# Magnesium interstitials: defect formation energy and maximum shift of a host atom

This table holds calculated values of defect formation energy and maximum shift of a host atom for 10 magnesium interstitials. The calculations used PET-OMat-S and were run in UPET 0.3.1.

| crystal | crystal structure | defect | defect formation energy (eV) | max. shift of a host atom (Å) |
|---|---|---|---|---|
| MgZnSeS | P3m1 | Mg interstitial, cell of 37 atoms | 0.990 | 2.58 |
| Mg2Zn2HgTe5 | R3m | Mg interstitial, cell of 31 atoms | 0.520 | 1.92 |
| RbMgH3 | cubic perovskite | Mg interstitial, cell of 41 atoms | 4.451 | 1.21 |
| MgZnO2 | P3m1 | Mg interstitial, +2% biaxial strain in the (0001) plane, cell of 37 atoms | 2.547 | 1.20 |
| Mg | hcp | Mg interstitial, cell of 37 atoms | 2.317 | 1.00 |
| Mg2SeS | R-3m | Mg interstitial, cell of 29 atoms | 3.937 | 0.92 |
| Mg2Zn3O5 | R3m | Mg interstitial, cell of 31 atoms | 0.754 | 0.82 |
| MgSc | R-3m | Mg interstitial, cell of 33 atoms | 1.840 | 0.68 |
| MgS | P6_3mc | Mg interstitial, cell of 65 atoms | 5.411 | 0.19 |
| Mg2Sn | antifluorite | Mg interstitial, cell of 25 atoms | 0.885 | 0.11 |

We find no clear link between the defect formation energy and the maximum shift of a host atom for this set of crystals. The pure elements serve as the source and sink of atoms for the defect energies, and the defects carry no charge.